13 point defects in crystals that contain selenium, change in volume per atom, maximum gap near the Fermi level and distance to the site's neighbours. All values calculated with r2SCAN+D4 in the unnamed plane-wave code.

```
crystal,crystal structure,defect,change in volume (%),max. gap near the Fermi level (eV),mean distance to neighbours (Å)
Bi2SeO2,I4/mmm,10% In,-1.181,1.1,2.26
Zn5CdTe3Se3,P3m1,"Br-doped, cell of 36 atoms",2.204,0.4,2.74
Cd2TeSe,R3m,"Sb-doped, −1.2% biaxial strain in the (0001) plane, cell of 28 atoms",0.379,0.5,2.74
SiSe2,Ibam,"In-doped, cell of 48 atoms",0.749,2.1,2.58
BiSeO,I4/mmm,"P-doped, cell of 30 atoms",-0.479,0.4,2.21
InCuSe2,I-42d,25% As,-0.149,0.3,2.63
Ga3InSe4,P2_1/m,"Hg-doped, cell of 32 atoms",-1.012,0.9,2.62
Al2Ga2Se3S,P3m1,"Bi-doped, cell of 48 atoms",1.363,0.9,2.72
MgSe,wurtzite,"Ca-doped, cell of 36 atoms",1.645,3.4,2.78
GaSe,P-6m2,"Ag-doped, cell of 32 atoms",-0.527,0.8,2.52
In2SeS2,I4_1md,"Po-doped, cell of 40 atoms",2.131,1.9,2.88
Ga2TeSe,R3m,"Cl-doped, −0.5% biaxial strain in the (0001) plane, cell of 28 atoms",-0.372,0.9,2.61
AlAgSeS,R3m,"25% Zn, +3% biaxial strain in the (0001) plane",0.043,0.2,2.23
```

In most cases, the larger the change in volume per atom, the larger the distance to the site's neighbours. AlAgSeS with 25% Zn and Hg-doped Ga3InSe4 depart from this. The change in volume per atom of AlAgSeS with 25% Zn is larger (0.043 % against −1.012 %), but its distance to the site's neighbours is smaller (2.23 Å against 2.62 Å). The distance to the site's neighbours of Po-doped In2SeS2, 2.88 Å, is the largest in the table. That of P-doped BiSeO, 2.21 Å, is the smallest.